For each of 11 films that contain oxygen, the table lists the band gap, ionisation energy and electron affinity. These are computed values, obtained with PBEsol as implemented in SIESTA. Before these calculations, all structures were relaxed with r2SCAN.

```
crystal           crystal structure    film  band gap (eV)  ionisation energy (eV)  electron affinity (eV)
ZrSiO4(110)                I4_1/amd   7.0 Å            4.0                   7.688                   3.698
LuVO4(001)                   I4_1/a  11.0 Å            2.5                   7.243                   4.722
TaInO4(001)                    P2/c  10.3 Å            2.6                   6.628                   4.002
ScAl2GaO6(10-10)              P-3m1   8.2 Å            2.5                   6.222                   3.721
Al2CO(11-20)                  P-6m2   6.9 Å            2.4                   5.211                   2.840
YOF(100)                     P4/nmm   7.6 Å            4.4                   5.160                   0.748
ZrSeO(100)                   P4/nmm   7.3 Å            1.2                   5.129                   3.928
Mg4ZnO5(100)                   C2/m   4.3 Å            0.5                   4.095                   3.624
Na2HfZnO4(010)                 C2/m   7.8 Å            1.7                   3.942                   2.221
LaLuO3(11-20)                  P3m1   5.6 Å            2.9                   3.837                   0.897
BaO2(110)                    I4/mmm  10.7 Å            2.4                   2.769                   0.406
```

No crystal in the table exceeds the ionisation energy of ZrSiO4(110), which is 7.688 eV, and none falls below that of BaO2(110), which is 2.769 eV. On the whole, a higher ionisation energy goes together with a larger electron affinity in this table.

One exception is ZrSiO4(110). Its ionisation energy is higher than that of TaInO4(001) (7.688 eV against 6.628 eV), and still its electron affinity, at 3.698 eV, is smaller than that of TaInO4(001), at 4.002 eV. Likewise, Al2CO(11-20) does not follow the tendency when set beside ZrSeO(100). Although Al2CO(11-20) has a higher ionisation energy than ZrSeO(100) (5.211 eV and 5.129 eV), its electron affinity is smaller, at 2.840 eV against 3.928 eV for ZrSeO(100). Two crystals of nearly equal ionisation energy, YOF(100) at 5.160 eV and ZrSeO(100) at 5.129 eV, have a clearly different electron affinity, namely 0.748 eV and 3.928 eV.